The table lists the density, volume per atom and formation energy of 10 crystals that contain tin. All values come from calculations with PET-OMAD-S in UPET 0.3.1.

| crystal | structure | density (g/cm³) | volume per atom (Å³) | formation energy (eV/atom) |
|---|---|---|---|---|
| Cu3Au3Sn2 | Amm2 | 12.772 | 16.6 | -0.025 |
| CuAu3Sn4 | P2/m | 10.925 | 21.5 | -0.167 |
| Nb6IrSn | Pm-3 | 10.354 | 17.4 | -0.288 |
| SnSe | CsCl type | 7.008 | 23.4 | -0.234 |
| Li2SnPb | P4/mmm | 6.840 | 20.6 | -0.322 |
| SiSn | CsCl type | 5.952 | 20.5 | 0.372 |
| CdCu2SnTeSe3 | Ama2 | 5.924 | 25.3 | -0.281 |
| Cu2ZnSnSe4 | I-42m | 5.753 | 22.6 | -0.365 |
| Sn2TeS3 | R-3m | 5.081 | 25.1 | -0.328 |
| SnSe | zinc blende | 4.478 | 36.7 | -0.125 |

The volume per atom and the density mostly run in opposite directions: a larger volume per atom usually comes with a lower density. CuAu3Sn4 runs against this trend. Its volume per atom is larger than that of SiSn (21.5 Å³ against 20.5 Å³), yet its density is higher (10.925 g/cm³ against 5.952 g/cm³). Although CuAu3Sn4 has the larger volume per atom, it is the denser of the two, because its atoms are heavier on average: 141.2 u against 73.4 u for SiSn.